## Crystals that contain indium: minimum direct gaps

What follows is a table of minimum direct gaps for 8 crystals that contain indium, computed with PBE0 in the unnamed code. The crystal structures themselves had been relaxed beforehand with a different method, PBE. Only the mean atomic mass is not a calculated value here. It is taken from the formula of each crystal.

| crystal | structure | mean atomic mass (u) | minimum direct gap (eV) |
|---|---|---|---|
| InTlBrCl | P4mm | 109 | 3.1 |
| InAlSb2 | R3m | 96 | 1.4 |
| K2In2IBr2Cl | P4mm | 79 | 3.8 |
| ScInCdO4 | R3m | 48 | 3.3 |
| InAlN2 | R3m | 42 | 2.5 |
| AlGaIn2O6 | R3 | 42 | 4.3 |
| Sc3InN4 | R-3m | 38 | 3.6 |
| Sc4AlInN6 | C2/m | 34 | 2.8 |

The minimum direct gap is largest for AlGaIn2O6 (4.3 eV) and smallest for InAlSb2 (1.4 eV). I could not find any clear connection between the minimum direct gap and the mean atomic mass in these crystals.